**How films that contain silicon differ in minimum direct gap, ionisation energy and electron affinity**

None of the values below were measured. The minimum direct gap, ionisation energy and electron affinity of these 12 films that contain silicon were calculated with LDA in SIESTA.

```
crystal,crystal structure,film,minimum direct gap (eV),ionisation energy (eV),electron affinity (eV)
SnSiO4(100),P-42_1m,8.9 Å,1.8,7.79,6.0
ZnSiO3(100),C2/m,17.6 Å,1.8,6.80,5.0
SiO2(001),P4_12_12,5.2 Å,3.4,8.06,4.7
Hf3Si2O10(001),–,"8 Å, Si at the surface",3.2,7.37,4.2
Si3N4(0001),P6_3/m,5.9 Å,2.3,6.32,4.1
ZnSiN2(11-20),P3m1,9.1 Å,1.3,5.27,4.0
In2SiS(11-20),R3m,4.3 Å,1.6,5.21,3.7
SiSn(100),Pmma,"8.3 Å, H-capped",1.1,4.63,3.5
SiC(110),zinc blende,"7.7 Å, H-capped",2.1,5.28,3.3
Zr3Si3H2N6F4(010),–,"7 Å, H at the surface",2.5,5.70,3.2
Si3Ge(110),Pmma,"4.1 Å, H-capped",2.9,5.86,3.2
Zr3Si3Br2N6F4(010),–,"7 Å, Br at the surface",2.8,5.81,3.1
```

SiO2(001) tops the list for ionisation energy with 8.06 eV, while SiSn(100) comes last with 4.63 eV. Where the minimum direct gap is larger, the ionisation energy is mostly higher too.

The tendency has exceptions, among them Zr3Si3Br2N6F4(010) and SnSiO4(100). Although the minimum direct gap of Zr3Si3Br2N6F4(010) is larger, at 2.8 eV against 1.8 eV, its ionisation energy is lower: 5.81 eV against 7.79 eV. A further case is Zr3Si3H2N6F4(010) set beside ZnSiO3(100). Here the larger minimum direct gap belongs to Zr3Si3H2N6F4(010), 2.5 eV against 1.8 eV, yet Zr3Si3H2N6F4(010) comes out with an ionisation energy of 5.70 eV, which is lower than the 6.80 eV of ZnSiO3(100). On average, the ionisation energy comes to 7.50 eV for the 4 crystals that contain oxygen, and to 5.51 eV for the rest.